Table of maximum zone-centre phonon frequency without LO shift and Grüneisen parameter: crystals that contain aluminium

We calculated the maximum zone-centre phonon frequency without LO shift and Grüneisen parameter of 10 crystals that contain aluminium with PET-OMAD-S in UPET 0.3.1 and give the results in the table. The mean atomic mass is not a calculated result. It follows directly from the formula.

```
crystal           max. phonon at Γ, no LO shift (cm⁻¹)  mean atomic mass (u)  Grüneisen parameter at 300 K
Al3W2 (I4/mmm)                                   360.6                    90                         1.501
AlPd (P2_13)                                     333.5                    67                         2.049
GaAlAs2 (R3m)                                    349.9                    62                         0.644
AlCoCu2 (P4/mmm)                                 326.5                    53                         1.786
AlGaInP3 (Imm2)                                  421.6                    51                         0.445
Al3CoNiRu (P4mm)                                 380.9                    50                         1.734
AlNiCu (Imm2)                                    306.0                    50                         1.823
Al4As3P (P-43m)                                  390.6                    45                         0.472
TiAl3 (Cmmm)                                     384.7                    32                         1.232
ScAlO3 (R3c)                                     692.5                    24                         0.952
```

On the whole, the maximum zone-centre phonon frequency without LO shift falls as the Grüneisen parameter rises: where the Grüneisen parameter is larger, the maximum zone-centre phonon frequency without LO shift tends to be lower. Compare Al3CoNiRu and GaAlAs2: the Grüneisen parameter is 1.734 for Al3CoNiRu and 0.644 for GaAlAs2, while the maximum zone-centre phonon frequency without LO shift is 380.9 cm⁻¹ and 349.9 cm⁻¹. So here the larger Grüneisen parameter goes with the higher maximum zone-centre phonon frequency without LO shift. No crystal here has a Grüneisen parameter above that of AlPd, which is 2.049, and none has one below that of AlGaInP3, which is 0.445.